Below are 14 crystals that contain oxygen with their mean nearest-neighbour distance, Debye temperature and longitudinal speed of sound. All values were calculated in the unnamed code at the HSE06 level.

```
crystal      structure  mean nearest-neighbour distance (Å)  elastic Debye temperature (K)  longitudinal speed of sound (km/s)
LaGa2Ag3O6        C2/m                               2.0705                         331.63                               5.055
Ba2TaGaO6        Fm-3m                               2.1681                         479.22                               6.096
MgNb2O6           C2/m                               1.8630                         461.11                               6.240
SrMnWO6           P312                               1.9636                         413.89                               5.503
La3GaO           Pm-3m                               2.7087                         284.77                               4.401
Sc2O3             Pnma                               2.0866                         652.31                               7.925
HfSnO4            Cmmm                               2.0672                         518.46                               6.652
Sc2TaNbO8           P2                               1.9431                         537.32                               7.074
KBaTa2O6         Fm-3m                               2.1847                         539.48                               6.738
ZnSnO3             R3c                               2.0056                         526.54                               6.726
MgO           wurtzite                               1.9712                         615.18                               8.169
BaSrO2           P-3m1                               2.6424                         318.93                               4.763
BaSr2CaSb2O       I4mm                               2.8213                         237.67                               3.828
Ca2Ti2O5        P4/mmm                               2.0863                         619.49                               8.024
```

In crystals whose Debye temperature is higher, the longitudinal speed of sound is mostly higher. The trend fails for Sc2O3 and MgO. Although the Debye temperature of Sc2O3 is higher (652.31 K, against 615.18 K), its longitudinal speed of sound is lower, at 7.925 km/s against 8.169 km/s. MgO has the highest longitudinal speed of sound, at 8.169 km/s. BaSr2CaSb2O has the lowest, at 3.828 km/s. For the 3 entries that contain strontium, the mean longitudinal speed of sound comes to 4.698 km/s, against 6.645 km/s for the others.